Listed below are the minimum direct gap, ionisation energy and electron affinity of 10 films that contain nitrogen, as obtained from calculations at the HSEsol level with VASP. The geometries were taken from an earlier relaxation with PBEsol.

```
crystal               crystal structure                    film  minimum direct gap (eV)  ionisation energy (eV)  electron affinity (eV)
Ga2In2SbAsN2(11-20)                   –  7 Å, Sb at the surface                    0.553                   4.790                     4.4
Sn3N4(0001)                      P6_3/m                   5.2 Å                    1.111                   6.416                     5.5
GaIn3N4(010)                         Cm                   8.6 Å                    1.484                   6.127                     4.6
AlIn2P2N(11-20)                    P3m1                   7.7 Å                    1.617                   5.839                     4.2
SiGeN2O(010)                         Cm                   4.5 Å                    2.091                   7.144                     5.1
Sc5Al5In10P4N16(010)                  –   8 Å, P at the surface                    2.116                   6.231                     4.1
ScAlN2(110)                      P4/mmm                  10.7 Å                    2.434                   4.336                     1.9
LuCuIN(11-20)                      P3m1                   7.4 Å                    2.676                   4.706                     2.3
Sc2AlGaN4(11-20)                   P3m1                   8.3 Å                    3.146                   5.124                     2.0
Ga3AlN4(010)                         Cm                   7.9 Å                    3.213                   6.623                     3.4
```

The minimum direct gap ranges from 0.553 eV for Ga2In2SbAsN2(11-20) to 3.213 eV for Ga3AlN4(010). The data suggest an inverse tendency: where the electron affinity is larger, the minimum direct gap is usually smaller. Ga3AlN4(010) and ScAlN2(110) go against this tendency. Ga3AlN4(010) has the larger electron affinity of the two (3.4 eV against 1.9 eV). Yet its minimum direct gap is larger: 3.213 eV against 2.434 eV. Another departure is seen for SiGeN2O(010) relative to Ga2In2SbAsN2(11-20), where a larger electron affinity of 5.1 eV, against 4.4 eV, is accompanied by a minimum direct gap that is larger (2.091 eV as opposed to 0.553 eV for Ga2In2SbAsN2(11-20)). The 4 crystals that contain indium have a mean minimum direct gap of 1.443 eV, compared with 2.445 eV for the remaining ones.